## A table of crystals that contain lithium and their density and mean nearest-neighbour distance

This table collects 18 crystals that contain lithium together with their density and mean nearest-neighbour distance. The values come from calculations with PET-OMat-S, run in UPET 0.3.1. Unlike the other columns, the mean atomic mass is not calculated from the crystal structure but from the formula alone.

| crystal | structure | density (g/cm³) | mean atomic mass (u) | mean nearest-neighbour distance (Å) |
|---|---|---|---|---|
| Li3N | P6/mmm | 1.31 | 8.7 | 2.02 |
| Ca2LiMg | Heusler | 1.47 | 27.9 | 3.44 |
| LiH2ClO | Cmcm | 1.78 | 12.1 | 1.44 |
| K4Li2AsP | Amm2 | 1.91 | 34.5 | 2.92 |
| NaLiCl2 | R-3m | 2.09 | 25.2 | 2.68 |
| LiAl3 | Cu3Au type | 2.24 | 22.0 | 2.84 |
| LiMnPO4 | I-4 | 2.86 | 22.4 | 1.70 |
| LiMnC2O6 | R32 | 2.93 | 18.2 | 1.47 |
| Na3LiAgBr2Cl3 | Imm2 | 3.21 | 45.0 | 2.81 |
| LiCoPO4 | R-3 | 3.30 | 23.0 | 1.67 |
| Li2ZrNiS4 | P2/m | 3.52 | 36.5 | 2.40 |
| NaLiTi2O4 | C2/m | 3.88 | 23.7 | 2.10 |
| LiZn | CsCl type | 4.09 | 36.2 | 2.67 |
| Li2PdI6 | I4/mmm | 4.47 | 98.0 | 2.96 |
| LiInO2 | R-3m | 5.67 | 38.4 | 2.23 |
| LiMgAuSn | F-43m | 7.75 | 86.7 | 2.89 |
| Li2NiAg4Pt | R-3m | 9.36 | 87.4 | 2.66 |
| LiCdAu2Pt4 | Pmmm | 16.46 | 161.7 | 2.78 |

The highest density belongs to LiCdAu2Pt4 (16.46 g/cm³), and the lowest to Li3N (1.31 g/cm³). Crystals with a higher density mostly have a higher mean atomic mass as well. Here is one case that does not fit: the density is 2.93 g/cm³ for LiMnC2O6 and 1.47 g/cm³ for Ca2LiMg, while the mean atomic mass is 18.2 u for LiMnC2O6 and 27.9 u for Ca2LiMg, so LiMnC2O6 has the lower mean atomic mass of the two. Ca2LiMg has the heavier atoms but also the larger volume per atom, 31.4 Å³ compared with 10.3 Å³ for LiMnC2O6. The extra room explains why Ca2LiMg ends up the less dense of the two. Here is one more case that breaks the pattern. The density is higher for LiCoPO4 (3.30 g/cm³) than for K4Li2AsP (1.91 g/cm³), yet the mean atomic mass of LiCoPO4, 23.0 u, is lower than the 34.5 u found for K4Li2AsP. You might expect the crystal with heavier atoms to be denser. For K4Li2AsP and LiCoPO4 it goes the other way, because the atoms of K4Li2AsP take up more room (30.1 Å³ against 11.5 Å³). Density is simply mean atomic mass divided by volume per atom, so the volume wins here.